### Densities of states near the Fermi level of crystals of three elements

For 10 crystals of three elements, the densities of states near the Fermi level were calculated with r2SCAN using VASP, and the results are given below. These calculations started from structures that had already been relaxed with PBE+D3(BJ). The mean atomic mass was not a result of the calculations. It followed directly from the formula.

<table>
<tr><th>crystal</th><th>structure</th><th>DOS within 0.2 eV of the Fermi level (states/eV per atom)</th><th>mean atomic mass (u)</th></tr>
<tr><td>TaBiTe4</td><td>P-6m2</td><td>0.818</td><td>150</td></tr>
<tr><td>BiSbTe4</td><td>P-6m2</td><td>0.660</td><td>140</td></tr>
<tr><td>NbBiTe4</td><td>P-6m2</td><td>0.835</td><td>135</td></tr>
<tr><td>VBiTe4</td><td>P-6m2</td><td>0.461</td><td>128</td></tr>
<tr><td>ReTeS</td><td>R3m</td><td>0.724</td><td>115</td></tr>
<tr><td>HfTeS</td><td>P3m1</td><td>0.155</td><td>113</td></tr>
<tr><td>ReSeS</td><td>P-3m1</td><td>0.644</td><td>99</td></tr>
<tr><td>SnSeS</td><td>R3m</td><td>0.278</td><td>77</td></tr>
<tr><td>TaSn2S6</td><td>P-3m1</td><td>0.222</td><td>68</td></tr>
<tr><td>VSn2S6</td><td>P-3m1</td><td>0.278</td><td>53</td></tr>
</table>

A higher mean atomic mass generally went together with a higher density of states near the Fermi level. HfTeS was an exception when compared with VSn2S6. Its mean atomic mass was higher, 113 u against 53 u, and yet its density of states near the Fermi level was lower, 0.155 states/eV per atom against 0.278 states/eV per atom. The highest density of states near the Fermi level was found for NbBiTe4, at 0.835 states/eV per atom. The lowest density of states near the Fermi level belonged to HfTeS, at 0.155 states/eV per atom.